# Mean nearest-neighbour distance and effective electron mass for crystals that contain yttrium

VASP calculations with r2SCAN gave the mean nearest-neighbour distance and effective electron mass of the 14 crystals that contain yttrium tabulated below. The mean atomic mass is not calculated but follows from the formula.

```
crystal      structure  mean nearest-neighbour distance (Å)  electron mass (mₑ)  mean atomic mass (u)
YAgSe2      P2_12_12_1                                 2.75                 0.7                    89
Lu2Y2S5O            C2                                 2.48                 0.8                    70
Lu2YScO6            R3                                 2.15                 0.5                    58
LaYIn2O6          P3m1                                 2.27                 0.4                    55
Y4InN5            R-3m                                 2.42                 0.4                    54
La2YScO6          P3m1                                 2.29                 1.3                    51
Y2ScInN4          Cccm                                 2.34                 0.3                    49
YGaN2             C2/m                                 2.07                 0.4                    47
Y3Sc2InN6        P-3m1                                 2.35                 0.4                    46
La2Y2Sc2O9        P3m1                                 2.24                 1.6                    46
YGaO3         P6_3/mmc                                 1.99                 0.4                    41
LuYSi2O7          C2/m                                 1.74                 0.5                    39
Y3Sc4N7           R-3m                                 2.32                 0.2                    39
YScB2O6            R-3                                 1.54                 1.7                    25
```

In this table, the effective electron mass does not follow the mean nearest-neighbour distance in any clear way. LaYIn2O6 and La2Y2Sc2O9 are close in mean nearest-neighbour distance, at 2.27 Å and 2.24 Å, yet far apart in effective electron mass, at 0.4 mₑ and 1.6 mₑ.

Calculations of this kind do not show whether all of these crystals can be made. Some exist only on paper.